The table below gives the maximum atomic spin moment, elastic constant C11, Debye temperature and elastic constant C44 of 10 crystals that contain vanadium, all calculated with PBEsol in the unnamed code.

```
crystal,structure,max. spin moment of an atom (μB),C11 (GPa),elastic Debye temperature (K),C44 (GPa)
ZrVN2,P-3m1,0.13,435.6,745.5,177.5
Mg4VO5,I4/m,2.28,325.8,845.6,115.8
V2AlFe3,P4/mmm,0.84,374.9,584.7,112.0
VMn2Sn,Heusler,0.74,315.6,461.4,108.7
VAlO3,cubic perovskite,2.12,407.4,788.1,93.3
MgV2O4,spinel,1.40,213.2,521.1,70.9
Ti2VPt,Heusler,0.79,291.8,367.7,64.0
VAu3,P4/mmm,1.42,212.1,217.2,58.3
VPtSi,half-Heusler,1.38,265.7,288.8,35.6
VRuGe2,Heusler,1.86,276.0,268.5,18.2
```

There is a general tendency for the elastic constant C11 to be higher in crystals with a higher Debye temperature. One exception is Mg4VO5: its Debye temperature of 845.6 K is higher than the 745.5 K of ZrVN2, but its elastic constant C11, 325.8 GPa, is lower than that of ZrVN2, 435.6 GPa.